Crystals of space group P-3m1: density of states near the Fermi level and mean nearest-neighbour distance

The table below gives the calculated density of states near the Fermi level and mean nearest-neighbour distance of 11 crystals of space group P-3m1, obtained with LAK in VASP 6.6.1.

<table>
<tr><th>crystal</th><th>DOS within 0.2 eV of the Fermi level (states/eV per atom)</th><th>mean nearest-neighbour distance (Å)</th></tr>
<tr><td>Al2SnC2</td><td>0.229</td><td>2.2017</td></tr>
<tr><td>Ni2RuSi6</td><td>0.240</td><td>2.3618</td></tr>
<tr><td>Zr2HfN3</td><td>0.314</td><td>2.2778</td></tr>
<tr><td>AlAuTe2</td><td>0.336</td><td>2.9182</td></tr>
<tr><td>HfV2C3</td><td>0.347</td><td>2.1508</td></tr>
<tr><td>TiMo3N4</td><td>0.418</td><td>2.1753</td></tr>
<tr><td>TaMoN2</td><td>0.418</td><td>2.2210</td></tr>
<tr><td>CrMoC2</td><td>0.437</td><td>2.1118</td></tr>
<tr><td>TaMoC2</td><td>0.585</td><td>2.2503</td></tr>
<tr><td>Ta3Cu2</td><td>0.666</td><td>2.6384</td></tr>
<tr><td>CrRe2</td><td>0.914</td><td>2.6671</td></tr>
</table>

The largest mean nearest-neighbour distance belongs to AlAuTe2 (2.9182 Å), the smallest mean nearest-neighbour distance to CrMoC2 (2.1118 Å). In this table there is no clear relation between density of states near the Fermi level and mean nearest-neighbour distance.